# Point defects in crystals that contain boron: calculated density of states near the Fermi level and maximum atomic spin moment

The table below lists the density of states near the Fermi level and maximum atomic spin moment of 7 point defects in crystals that contain boron. All values were calculated with r2SCAN in the unnamed code.

```
crystal    crystal structure                      defect  DOS within 0.4 eV of the Fermi level (states/eV per atom)  max. spin moment of an atom (μB)
MnB2                  P6/mmm   S-doped, cell of 24 atoms                                                        0.3                             3.293
Ta2VB6                  R-3m  Fe-doped, cell of 36 atoms                                                        0.3                             3.044
MnFe2NiB2               Fmm2  Cu-doped, cell of 36 atoms                                                        0.5                             2.900
ThWB4                   Cmmm  Fe-doped, cell of 24 atoms                                                        0.2                             2.742
Fe5SiB2               I4/mcm  Al-doped, cell of 32 atoms                                                        0.5                             2.623
ThReB4                  Cmmm  Fe-doped, cell of 24 atoms                                                        0.2                             2.555
Fe6Ge2B                P-62m  Si-doped, cell of 27 atoms                                                        0.4                             2.540
```

We find no clear connection between density of states near the Fermi level and maximum atomic spin moment among these crystals. The maximum atomic spin moment ranges from 2.540 μB for Si-doped Fe6Ge2B to 3.293 μB for S-doped MnB2.